Maximum zone-centre phonon frequency without LO shift and band gap results for crystals that contain zinc

Calculations with PBEsol in VASP 6.6.1 were carried out for 13 crystals that contain zinc. The table lists the resulting maximum zone-centre phonon frequency without LO shift and band gap.

| crystal | structure | max. phonon at Γ, no LO shift (cm⁻¹) | band gap (eV) |
|---|---|---|---|
| Sc2ZnO4 | spinel | 620.2 | 3.0 |
| ZnCdW2O8 | P2 | 875.9 | 2.9 |
| ZnWO4 | P2/c | 879.1 | 2.8 |
| MgZn2S3 | R3m | 376.9 | 2.3 |
| MgZn3CdS5 | R3m | 390.0 | 1.6 |
| MgZn3Te4 | I-42m | 259.0 | 1.4 |
| Zn3HgS4 | Pm | 340.2 | 1.1 |
| Zn3TeSeS | Imm2 | 279.2 | 1.0 |
| CaZn3O4 | R3m | 597.7 | 1.0 |
| ZnCd2Te2Se | I-4m2 | 186.3 | 0.6 |
| ZnAu3 | Cmmm | 178.8 | 0.0 |
| LuZnInNi | F-43m | 174.2 | 0.0 |
| ZnAlPb | P4mm | 222.1 | 0.0 |

As a rule, where the maximum zone-centre phonon frequency without LO shift was higher, the band gap was larger too. Against the tendency, CaZn3O4 shows a higher maximum zone-centre phonon frequency without LO shift than MgZn3Te4 (597.7 cm⁻¹ vs. 259.0 cm⁻¹), while its band gap is smaller (1.0 eV vs. 1.4 eV). Of the entries, 4 contain oxygen. Their mean band gap was 2.4 eV, against 0.9 eV for the others.